In the table, calculated values of the formation energy and density of states near the Fermi level are given for 7 crystals of space group P-3m1. The calculations were performed with GPAW 26.7.0 at the LDA level.

```
crystal,formation energy (eV/atom),DOS within 0.2 eV of the Fermi level (states/eV per atom)
Ta2NbC3,-0.6875,0.3
Co2RuSi6,-0.5040,0.3
Al2PdSi2,-0.0995,0.3
Ga2PdSi2,-0.0277,0.3
In2PdSi2,0.0030,0.3
Ru3WN4,0.0468,1.0
Tl2PdSi2,0.1443,0.4
```

Crystals with a higher density of states near the Fermi level tend to have a higher formation energy as well. Ru3WN4 goes against this: its density of states near the Fermi level is higher than that of Tl2PdSi2 (1.0 states/eV per atom against 0.4 states/eV per atom), yet its formation energy is lower (0.0468 eV/atom against 0.1443 eV/atom). Descending one group in the series Al2PdSi2 -0.0995 eV/atom, Ga2PdSi2 -0.0277 eV/atom, In2PdSi2 0.0030 eV/atom, Tl2PdSi2 0.1443 eV/atom, with all other elements unchanged, leads to a higher formation energy at each step. Among the crystals listed, the formation energy is highest for Tl2PdSi2, at 0.1443 eV/atom, and lowest for Ta2NbC3, at -0.6875 eV/atom. Averaged over the 4 crystals that contain palladium, the formation energy is 0.0050 eV/atom. For the remaining crystals, the average is -0.3816 eV/atom.